# Table of mean nearest-neighbour distance, formation energy and density for crystals that contain gallium

We calculated the mean nearest-neighbour distance, formation energy and density of 13 crystals that contain gallium. The method was MACE-MPA-0, and the program was MACE. The results are in the table. The mean atomic mass came from the formula alone, not from the calculations.

| crystal | structure | mean atomic mass (u) | mean nearest-neighbour distance (Å) | formation energy (eV/atom) | density (g/cm³) |
|---|---|---|---|---|---|
| Al2GaInSe6 | R3 | 71 | 2.524 | −0.5889 | 5.2 |
| LiGaO2 | P3m1 | 27 | 1.855 | −1.9888 | 4.0 |
| GaNiPtRe | F-43m | 127 | 2.648 | 0.1305 | 14.8 |
| Al2GaP2N | I-4m2 | 33 | 2.169 | −0.6550 | 3.3 |
| AlGaAg2O4 | R-3m | 47 | 2.023 | −1.7268 | 6.5 |
| Ga2In2Sb3N | R3m | 94 | 2.478 | 0.0527 | 5.6 |
| AlGaB2N4 | Amm2 | 22 | 1.702 | −0.7903 | 4.3 |
| Ga6Sb2AsP3 | Pm | 69 | 2.444 | −0.2886 | 4.8 |
| GaB6As | C2 | 26 | 1.819 | 0.0114 | 4.0 |
| GaRu2 | P6/mmm | 91 | 2.564 | 0.1676 | 10.4 |
| Ga2InN3 | C222_1 | 49 | 2.003 | −0.3083 | 6.3 |
| AlGaInAs3 | P6_3mc | 73 | 2.516 | −0.3334 | 4.7 |
| AlGa7Sb6N2 | R3m | 80 | 2.414 | 0.0427 | 5.3 |

A higher mean atomic mass generally went with a larger mean nearest-neighbour distance. This was a tendency, not a strict rule. The tendency failed for Ga2In2Sb3N and Al2GaInSe6. Ga2In2Sb3N had a higher mean atomic mass (94 u against 71 u). But its mean nearest-neighbour distance of 2.478 Å was smaller than the 2.524 Å of Al2GaInSe6. Of all the crystals, GaNiPtRe reached the largest mean nearest-neighbour distance: 2.648 Å. AlGaB2N4 had the smallest mean nearest-neighbour distance: 1.702 Å.